## Calculated net spin moment per atom and band gap of crystals that contain fluorine

For 17 crystals that contain fluorine I computed net spin moment per atom and band gap at the r2SCAN level in GPAW. The table gives the values. For the structures, I used those obtained earlier by relaxation with PBE.

```
crystal            net moment per atom (μB)  band gap (eV)
FeF2 (rutile)                          1.33          1.036
VF2 (rutile)                           1.00          1.514
CoF2 (rutile)                          1.00          1.530
NiF2 (rutile)                          0.67          2.839
AlGaFe2F10 (C2/m)                      0.57          1.542
AlFeF5 (Immm)                          0.57          1.561
Cs2NaFeF6 (Fm-3m)                      0.50          2.897
Rb2NaFeF6 (Fm-3m)                      0.50          2.872
Li4FeF7 (F-43m)                        0.42          2.964
CuF2 (P2_1/c)                          0.33          0.584
Li4CoF7 (F-43m)                        0.33          0.000
Li4MnF7 (F-43m)                        0.33          0.000
TiNiF6 (Fm-3m)                         0.25          2.877
Li4NiF7 (F-43m)                        0.20          0.000
K6CrIrF12 (R-3m)                       0.15          2.952
CsRbVF6 (F-43m)                        0.11          0.000
FeF3 (R-3c)                            0.00          3.089
```

The largest value of net spin moment per atom in this set, 1.33 μB, is that of FeF2. The smallest, 0.00 μB, is that of FeF3. Within this set, the net spin moment per atom does not follow the band gap in any recognizable manner.